Using SIESTA with LDA, we computed the density and lattice parameter a for a set of 9 crystals of space group P-62m that contain boron, listed in the table that follows. The column with the mean atomic mass needs no calculation, since it follows from the chemical formula.

| crystal | density (g/cm³) | a (Å) | mean atomic mass (u) |
|---|---|---|---|
| HfRuB | 12.89 | 6.4249 | 96.8 |
| NbRuB | 9.54 | 6.2355 | 68.3 |
| Ni6Si2B | 7.94 | 6.0555 | 46.6 |
| NbMnB | 8.23 | 6.0395 | 52.9 |
| HfCoB | 12.31 | 5.9654 | 82.7 |
| ScB5P6 | 2.66 | 5.9156 | 23.7 |
| NbFeB | 8.39 | 5.8844 | 53.2 |
| InB5P6 | 2.92 | 5.8523 | 29.6 |
| AlB5P6 | 2.26 | 5.7783 | 22.2 |

- Among these crystals, HfRuB has the largest lattice parameter a, at 6.4249 Å, while AlB5P6 has the smallest lattice parameter a, at 5.7783 Å.
- There is a general tendency for a larger lattice parameter a to come with a higher mean atomic mass, with some exceptions.
- Compare HfCoB with Ni6Si2B: the mean atomic mass is higher for HfCoB (82.7 u against 46.6 u), while the lattice parameter a is smaller (5.9654 Å against 6.0555 Å).
- The mean lattice parameter a is 5.8487 Å among the 3 crystals that contain phosphorus and 6.1009 Å among the rest.